The table below lists the elastic constant C33, density of states near the Fermi level and minimum optical phonon frequency of 10 crystals of two elements, which I calculated with PBE+D3(BJ) in CP2K. Mean atomic masses are taken from the formulas, not from the calculations.

```
crystal  structure  mean atomic mass (u)  C33 (GPa)  DOS within 0.2 eV of the Fermi level (states/eV per atom)  min. optical phonon at Γ (cm⁻¹)
InPb2       I4/mmm                   176       61.5                                                      0.535                            65.16
Ag2Bi3       P-3m1                   169       75.7                                                      0.427                            46.32
SrAu2       P6/mmm                   161       54.0                                                      0.317                            51.58
Ag2Hg       P6/mmm                   139      178.1                                                      0.322                           -54.33
InSn     NiAs type                   117       61.2                                                      0.511                            73.21
Ba3Si     P6_3/mcm                   110       12.2                                                      1.202                            25.71
Ge3Pb         P3m1                   106       94.5                                                      0.167                            30.41
Sn2P      I4_1/amd                    89      110.3                                                      0.367                            55.77
Ge3C          P3m1                    57      227.3                                                      0.090                            49.72
LaC2        I4/mmm                    54      385.1                                                      0.300                           289.60
```

Of all entries, LaC2 shows the highest elastic constant C33 (385.1 GPa), while Ba3Si shows the lowest elastic constant C33 (12.2 GPa). I see a tendency for the density of states near the Fermi level to run against the elastic constant C33: where the elastic constant C33 is higher, the density of states near the Fermi level is mostly lower. An example against the trend: Ag2Bi3 has a higher elastic constant C33 than SrAu2, 75.7 GPa compared with 54.0 GPa, and still a higher density of states near the Fermi level, 0.427 states/eV per atom compared with 0.317 states/eV per atom. Reading the phonon frequencies: I have written imaginary frequencies with a minus sign, and any such frequency shows that the structure is not stable in this form.